## Survey of crystals of space group P3m1: maximum instantaneous d-shell moment, quasiparticle mass enhancement, maximum lasting d-shell moment and Sommerfeld coefficient

This table gives calculated maximum instantaneous d-shell moment, quasiparticle mass enhancement, maximum lasting d-shell moment and Sommerfeld coefficient for 10 crystals of space group P3m1. The method is PBEsol+DMFT, and the program is w2dynamics 1.1.5 on the bands of Quantum ESPRESSO 7.5. The crystal structures had been relaxed with r2SCAN before these calculations. The calculations assume a paramagnet at 600 K.

```
crystal    max. instantaneous moment of a d shell (μB)  mass enhancement  max. lasting moment of a d shell (μB)  Sommerfeld coefficient γ (mJ/(K²·mol of atoms))
WMoSi2C4                                          1.75              1.08                                  0.201                                             1.01
Ta2V2CN                                           1.85              1.21                                  0.187                                             1.35
MoSi2C3                                           1.75              1.13                                  0.163                                             0.58
ZrMo3CN3                                          1.71              1.09                                  0.102                                             0.98
Nb2W2CN3                                          1.65              1.06                                  0.082                                             0.66
TaNb2MoC2                                         1.74              1.07                                  0.074                                             0.98
ZrNb2WN4                                          1.58              1.02                                  0.071                                             1.49
TiNbWC3                                           1.65              1.04                                  0.056                                             0.89
PdTeSe                                            0.87              1.02                                  0.033                                             1.02
In3NiAg                                           0.94              1.11                                  0.012                                             0.72
```

In general, the quasiparticle mass enhancement is larger where the maximum instantaneous d-shell moment is larger, though not in every case. TaNb2MoC2 and In3NiAg go against the tendency. With 1.74 μB against 0.94 μB, the maximum instantaneous d-shell moment of TaNb2MoC2 is larger, while its quasiparticle mass enhancement, 1.07, is smaller than that of In3NiAg, 1.11. For the quasiparticle mass enhancement, the mean is 1.05 over the 4 crystals that contain niobium and 1.11 over all others. Not all of these crystals are necessarily accessible. Calculations like these cannot decide that, and some structures exist only on paper.